## Calculated degree of spin polarisation near the Fermi level and volume per atom of crystals of two elements

Here are the calculated degree of spin polarisation near the Fermi level and volume per atom of 7 crystals of two elements. Method: PBE, run in VASP.

| crystal | structure | degree of spin polarisation (%) | volume per atom (Å³) |
|---|---|---|---|
| Co5Cu | P-3m1 | 70.10 | 11.1 |
| NiRu | Cmmm | 8.42 | 12.8 |
| TiCu | C2/m | 0.57 | 15.1 |
| CoO | rock salt | 76.01 | 9.5 |
| Fe3Si | Cu3Au type | 63.57 | 11.4 |
| Fe4Co3 | R3 | 59.83 | 11.4 |
| MnN | wurtzite | 28.73 | 10.0 |

- The largest volume per atom is found for TiCu (15.1 Å³), the smallest volume per atom for CoO (9.5 Å³).
- Where the degree of spin polarisation near the Fermi level is higher, the volume per atom is usually smaller.
- Not all crystals follow this. Fe3Si has a higher degree of spin polarisation near the Fermi level than MnN, 63.57 % against 28.73 %. Its volume per atom, 11.4 Å³, is still larger than the 10.0 Å³ of MnN.
- For the 3 crystals that contain cobalt, the volume per atom averages 10.7 Å³. The remaining crystals average 12.3 Å³.

The densities here are likely slightly too low. PBE usually gives volumes slightly larger than measured.